Calculations with PBE in GPAW 26.7.0 gave basal-plane product of resistivity and mean free path and basal-plane Drude plasma energy for 12 crystals that contain molybdenum. The table collects the results. The mean atomic mass is taken from the formula, not from the calculations.

```
crystal,structure,basal-plane product of resistivity and mean free path (×10⁻¹⁶ Ω m²),mean atomic mass (u),basal-plane Drude plasma energy (eV)
WMo2C3,R32,18.08,69,3.9
TiMoN,R3m,11.63,53,4.2
TaMoN,R3m,9.51,97,4.6
VMoC,P3m1,10.74,53,4.7
CrMoC,P3m1,8.51,53,5.0
AuMo,CsCl type,5.18,146,6.2
NiMo,P4/mmm,4.89,77,7.1
W2Mo,I4/mmm,7.79,155,7.6
MoB2,P6/mmm,5.56,39,7.8
WMo2,I4/mmm,7.03,125,7.9
NbMo,P4/mmm,6.30,94,8.0
WMo,P4/mmm,5.38,140,8.3
```

The basal-plane Drude plasma energy ranges from 3.9 eV for WMo2C3 to 8.3 eV for WMo. The basal-plane Drude plasma energy and the basal-plane product of resistivity and mean free path tend to move in opposite directions in this table.

Compare WMo2 with AuMo. The basal-plane Drude plasma energy of WMo2 is higher: 7.9 eV against 6.2 eV. The basal-plane product of resistivity and mean free path of WMo2 is larger: 7.03 ×10⁻¹⁶ Ω m² against 5.18 ×10⁻¹⁶ Ω m². NbMo and NiMo likewise run against the tendency. The basal-plane Drude plasma energy of NbMo, 8.0 eV, is higher than that of NiMo, 7.1 eV. The basal-plane product of resistivity and mean free path of NbMo, 6.30 ×10⁻¹⁶ Ω m², is still larger than that of NiMo, 4.89 ×10⁻¹⁶ Ω m². Averaged over the 3 crystals that contain carbon, the basal-plane Drude plasma energy is 4.5 eV. Averaged over the others, it is 6.9 eV.